The following table collects calculated mean nearest-neighbour distance, Fermi velocity and band gap for 6 crystals that contain magnesium. We obtain them with PBE in SIESTA 5.4.2.

<table>
<tr><th>crystal</th><th>structure</th><th>mean nearest-neighbour distance (Å)</th><th>mean Fermi velocity (×10⁵ m/s)</th><th>band gap (eV)</th></tr>
<tr><td>MgCd</td><td>Fd-3m</td><td>3.023</td><td>13.2</td><td>0.000</td></tr>
<tr><td>Li3Mg</td><td>Fm-3m</td><td>2.969</td><td>7.4</td><td>0.000</td></tr>
<tr><td>MgRh</td><td>CsCl type</td><td>2.714</td><td>5.8</td><td>0.000</td></tr>
<tr><td>MgCuPBr</td><td>P4/mmm</td><td>2.622</td><td>4.1</td><td>0.000</td></tr>
<tr><td>MgZn2Ag</td><td>Heusler</td><td>2.778</td><td>12.8</td><td>0.000</td></tr>
<tr><td>Mg2AgPd</td><td>P4/mmm</td><td>2.805</td><td>10.0</td><td>0.000</td></tr>
</table>

Crystals with a larger mean nearest-neighbour distance mostly have a higher Fermi velocity as well. Compare Li3Mg with MgZn2Ag: the mean nearest-neighbour distance is 2.969 Å for Li3Mg and 2.778 Å for MgZn2Ag, while the Fermi velocity is 7.4 ×10⁵ m/s and 12.8 ×10⁵ m/s. So the crystal with the larger mean nearest-neighbour distance here has the lower Fermi velocity. Of all entries, MgCd has the largest mean nearest-neighbour distance, at 3.023 Å, and MgCuPBr the smallest mean nearest-neighbour distance, at 2.622 Å.